The table below gives the electron affinity, surface energy and minimum direct gap for 10 films with (010) faces that contain oxygen. All values were obtained from PBE calculations carried out in GPAW with local orbitals.

| crystal | crystal structure | film | electron affinity (eV) | surface energy (J/m²) | minimum direct gap (eV) |
|---|---|---|---|---|---|
| GePbO4(010) | Cmmm | 6.9 Å | 7.056 | 0.6 | 0.399 |
| GeSnO4(010) | P2_1/c | 9.4 Å | 6.377 | 1.0 | 1.379 |
| HfSnO4(010) | Cmmm | 10.4 Å | 5.980 | 1.3 | 1.073 |
| SnSiO4(010) | Cmmm | 13.0 Å | 5.882 | 1.1 | 1.280 |
| Si3GeO8(010) | Immm | 9.1 Å | 4.943 | 1.3 | 2.700 |
| TaPO(010) | P2_1/c | 5.7 Å | 4.722 | 1.1 | 0.297 |
| Ge2N2O(010) | Cmc2_1 | 5.8 Å | 4.635 | 1.4 | 1.614 |
| TiO2(010) | Pnma | 7.5 Å | 4.549 | 0.4 | 3.160 |
| ZrHfO4(010) | Pmmn | 3.6 Å | 2.789 | 1.0 | 3.622 |
| TeO2(010) | P2_12_12_1 | 5.1 Å | 2.347 | 0.4 | 2.979 |

For the majority of entries, a crystal whose minimum direct gap is larger than that of another has a smaller electron affinity. Comparing GeSnO4(010) and TaPO(010) shows a deviation from this behaviour, since GeSnO4(010) combines a larger minimum direct gap (1.379 eV against 0.297 eV) with an electron affinity that is larger (6.377 eV against 4.722 eV). Values of the minimum direct gap span the interval between 0.297 eV, found for TaPO(010), and 3.622 eV, found for ZrHfO4(010).